The values in the table below are the band gap and volume per atom of 14 crystals that contain lead, calculated with PBEsol using ABINIT. These calculations do not settle whether each of these crystals can be made, and some of them exist only on paper.

```
crystal        structure  band gap (eV)  volume per atom (Å³)
BaZrHfPbO6          Pmmm          3.424                  14.2
K2GePbO4              C2          2.789                  17.5
TiSnPb2O6           Amm2          2.188                  13.1
HfTiPb2O6           I4/m          2.175                  12.8
TiPbBi2O6             R3          2.050                  14.9
PbTiO3              Amm2          1.927                  12.3
SiPbS4               I-4          0.814                  25.6
Sr2TiPbO6           P4mm          0.763                  14.1
Ba2ZrPbO6         P4/mmm          0.488                  15.2
Li2Pb       antifluorite          0.000                  23.7
CaPb2Bi2           P-3m1          0.000                  34.8
SnPbSe2             Pmm2          0.000                  27.5
SiGe2Pb3            P3m1          0.000                  31.0
SiPb               I-4m2          0.000                  23.5
```

If you separate out the 8 crystals that contain oxygen, their mean band gap is 1.976 eV, against 0.136 eV for the remaining ones. The band gap and the volume per atom broadly run against each other here, so that a larger band gap usually comes with a smaller volume per atom.

Not every pair fits, though. BaZrHfPbO6 has a band gap of 3.424 eV and PbTiO3 one of 1.927 eV, so BaZrHfPbO6 is the one with the larger band gap, and still its volume per atom of 14.2 Å³ is larger than the 12.3 Å³ of PbTiO3. K2GePbO4 and Sr2TiPbO6 go against it too, since K2GePbO4 has the larger band gap (2.789 eV against 0.763 eV) and yet its volume per atom is larger than that of Sr2TiPbO6 (17.5 Å³ against 14.1 Å³).